Here we have 9 crystals of space group P4/mmm, and the table gives their elastic constant C11, shear modulus, maximum zone-centre phonon frequency without LO shift and elastic constant C12 as we calculate them with MACE-MPA-0 in MACE.

```
crystal    C11 (GPa)  shear modulus (GPa)  max. phonon at Γ, no LO shift (cm⁻¹)  C12 (GPa)
CsSrI2Cl          31                 6.83                                 213.7        3.6
TiTaCo2          242                18.34                                 207.9      140.4
Mg4As2Se          92                24.12                                 255.4       25.7
SrCu3O4          278                33.45                                 535.3      107.2
Ti2AlCo          176                42.51                                 390.8       90.8
LaGa5Co          153                51.45                                 217.4       29.6
Fe2NiPd          193                70.06                                 227.4      136.8
SrCaHf2O6        340                89.06                                 824.8       81.9
FeCo6Pt7         423               108.47                                 238.2      111.0
```

If we scan the shear modulus column, FeCo6Pt7 comes out on top and CsSrI2Cl ends up at the bottom. When the elastic constant C11 goes up, the shear modulus mostly goes up with it. Not every pair follows it. TiTaCo2 has an elastic constant C11 of 242 GPa and LaGa5Co one of 153 GPa, but the shear modulus of TiTaCo2 is 18.34 GPa, which is lower than the 51.45 GPa of LaGa5Co.